Listed below are the elastic constant C13, effective hole mass and longitudinal speed of sound of 13 crystals of four elements. All values were calculated with PBEsol in the unnamed code.

| crystal | C13 (GPa) | hole mass (mₑ) | longitudinal speed of sound (km/s) |
|---|---|---|---|
| Mg2Cd2HgTe5 (R3m) | 26.64 | 0.16 | 3.220 |
| MgZnCd2Te4 (I-4) | 35.50 | 0.22 | 3.421 |
| MgBeSi2As4 (I-4) | 54.36 | 0.25 | 5.639 |
| Mg2ZnCdTe4 (P3m1) | 27.20 | 0.30 | 3.486 |
| Zn2BeSe2S (P3m1) | 43.03 | 0.31 | 5.012 |
| Zn2Cd4SeS5 (P3m1) | 44.59 | 0.34 | 4.292 |
| LiAl2AgTe4 (I-4) | 32.80 | 0.38 | 3.499 |
| YInCO (P6_3mc) | 83.77 | 0.51 | 6.067 |
| Zr2AuRhSn2 (R3m) | 88.62 | 0.57 | 4.787 |
| LaSc2S4I (P4/mmm) | 34.11 | 0.61 | 4.668 |
| Sc2AlInO6 (R3) | 119.69 | 1.63 | 7.781 |
| SrPtTeO6 (P312) | 61.81 | 2.65 | 5.005 |
| SrMnSeO6 (P312) | 60.41 | 3.37 | 6.357 |

In the table, the highest elastic constant C13 belongs to Sc2AlInO6 (119.69 GPa) and the lowest elastic constant C13 to Mg2Cd2HgTe5 (26.64 GPa). In general, the longitudinal speed of sound is higher for crystals whose elastic constant C13 is higher.

Compared with MgBeSi2As4, Zr2AuRhSn2 has the higher elastic constant C13 (88.62 GPa against 54.36 GPa), yet its longitudinal speed of sound is lower, at 4.787 km/s against 5.639 km/s. For the 4 crystals that contain oxygen, the mean elastic constant C13 is 81.42 GPa, compared with 42.98 GPa for the rest.